### Results for crystals that contain oxygen: band gap, mean nearest-neighbour distance and effective electron mass

The band gap, mean nearest-neighbour distance and effective electron mass of 7 crystals that contain oxygen were computed with rev-vdW-DF2. VASP 6.6.1 was used for all runs, and the table shows the results.

```
crystal          band gap (eV)  mean nearest-neighbour distance (Å)  electron mass (mₑ)
Si2H2O3 (R-3)              6.1                                1.540               1.246
AsP2H5O10 (P-1)            3.9                                1.262               1.000
Ba2Cu2O3 (C2/m)            1.8                                2.001               0.862
TeH2O3 (P1)                3.3                                1.258               0.811
MgGeO2 (C2/m)              2.2                                2.043               0.535
BiClO (P4/nmm)             2.6                                2.579               0.376
GeSn3O4 (I4mm)             0.5                                2.150               0.281
```

As a tendency, the effective electron mass is larger in crystals whose band gap is larger. An exception to the trend: BiClO has a larger band gap than Ba2Cu2O3 (2.6 eV against 1.8 eV), but a smaller effective electron mass (0.376 mₑ against 0.862 mₑ).